# Calculated densities of states near the Fermi level for crystals that contain platinum

The following table gives calculated densities of states near the Fermi level for 13 crystals that contain platinum. The calculations used PBEsol and were carried out with FLEUR. The geometries used here were obtained from an earlier relaxation with r2SCAN. The mean atomic mass is not a calculated result. It follows directly from the chemical formula.

\begin{tabular}{lrr}
\hline
crystal & mean atomic mass (u) & DOS within 0.2 eV of the Fermi level (states/eV per atom) \\
\hline
AlPt4 (I4/m) & 161 & 1.1 \\
PtRu2 (C2/m) & 132 & 1.0 \\
PtS (zinc blende) & 114 & 0.9 \\
NbPt2Mo (Pm) & 145 & 0.9 \\
LaPt (Cmcm) & 167 & 0.7 \\
AlPt3 (Cu3Au type) & 153 & 0.7 \\
Pt2TeSe (P4/mmm) & 149 & 0.5 \\
PtPb3TeSe3 (P4/mmm) & 148 & 0.4 \\
Pd3PtSi4 (R3) & 78 & 0.3 \\
Al5CuPt (Cm) & 56 & 0.3 \\
Ni2PdPtSi4 (Pm) & 66 & 0.3 \\
NiPtSi2 (Pmn2\_1) & 77 & 0.3 \\
CoNiPtSi6 (Imm2) & 53 & 0.2 \\
\hline
\end{tabular}

A higher density of states near the Fermi level goes, for most of the crystals, with a higher mean atomic mass. PtRu2 and LaPt run against the tendency: with a density of states near the Fermi level of 1.0 states/eV per atom against 0.7 states/eV per atom, PtRu2 has the higher density of states near the Fermi level, whereas its mean atomic mass, 132 u against 167 u, is lower. PtS and Pt2TeSe also do not follow the tendency. The density of states near the Fermi level of PtS is 0.9 states/eV per atom and that of Pt2TeSe is 0.5 states/eV per atom, so PtS has the higher density of states near the Fermi level. Its mean atomic mass, however, is 114 u, which is lower than the 149 u of Pt2TeSe. For the 4 crystals that contain silicon, the density of states near the Fermi level averages 0.3 states/eV per atom. The other crystals average 0.7 states/eV per atom. The density of states near the Fermi level ranges from 0.2 states/eV per atom for CoNiPtSi6 to 1.1 states/eV per atom for AlPt4.